Calculations with PBEsol, carried out in VASP 6.6.1, yielded the volume per atom, effective hole mass and minimum direct gap of the 7 crystals of space group P2_1/c that contain oxygen shown in the table. The mean atomic mass is not a result of the calculations but follows from the chemical formula.

```
crystal     volume per atom (Å³)  hole mass (mₑ)  mean atomic mass (u)  minimum direct gap (eV)
MgTi2P2O10                11.596             2.7                    23                    3.360
ZrHfO4                    12.533             1.9                    56                    3.676
CaMgO4                    11.034             1.9                    21                    3.520
MnHO2                      8.121             1.7                    22                    0.867
LaYAl2O6                  13.055             1.5                    38                    3.260
YScAl2O6                  11.309             1.2                    28                    3.251
CaSc2ZrO6                 12.576             1.1                    32                    3.264
```

In most cases, the volume per atom is larger where the mean atomic mass is higher. An exception is formed by ZrHfO4 and LaYAl2O6: ZrHfO4 has the higher mean atomic mass (56 u against 38 u), yet its volume per atom is smaller (12.533 Å³ against 13.055 Å³).